**Films that contain barium: surface energy and mean nearest-neighbour distance**

I calculated the surface energy and mean nearest-neighbour distance of 12 films that contain barium with PET-MAD-S 1.6+D3(BJ). The program used was UPET. The results are collected in the table.

\begin{tabular}{lrrrr}
\hline
crystal & crystal structure & film & surface energy (J/m²) & mean nearest-neighbour distance (Å) \\
\hline
Ba2LaNbO6(010) & C2/m & 6.1 Å & 1.2 & 2.126 \\
BaGa2As2(010) & P2\_1/c & 10.1 Å & 1.0 & 2.567 \\
BaSrSi4(110) & C222\_1 & 6.7 Å & 1.0 & 2.622 \\
BaZnPF(100) & P4/nmm & 6.3 Å & 0.9 & 2.446 \\
BaO2(110) & I4/mmm & 8.0 Å & 0.6 & 1.874 \\
Ba2CaMoO6(110) & Fm-3m & 12.0 Å & 1.3 & 2.116 \\
BaCaF4(11-20) & R-3m & 6.2 Å & 0.6 & 2.356 \\
Ba2MgSO6(110) & Fm-3m & 8.2 Å & 1.5 & 1.931 \\
BaAl2Te4(100) & I422 & 16.9 Å & 0.3 & 2.758 \\
BaSrCl2F2(110) & Imma & 8.6 Å & 0.6 & 2.632 \\
Ba2S3(110) & I4\_1md & 8.6 Å & 0.6 & 2.657 \\
BaSrBi(100) & Imm2 & 5.1 Å & 0.4 & 3.418 \\
\hline
\end{tabular}

When the surface energy is higher, the mean nearest-neighbour distance is usually smaller. The trend does not hold for BaGa2As2(010) and BaO2(110). BaGa2As2(010) has a surface energy of 1.0 J/m², while BaO2(110) has 0.6 J/m². However, BaGa2As2(010) has a mean nearest-neighbour distance of 2.567 Å, which is larger than the 1.874 Å of BaO2(110). The table spans values of the surface energy from 0.3 J/m² to 1.5 J/m². The top value is found for Ba2MgSO6(110). The bottom value is found for BaAl2Te4(100). A mean surface energy of 1.1 J/m² is found for the 4 crystals that contain oxygen. The remaining crystals give a mean of 0.7 J/m².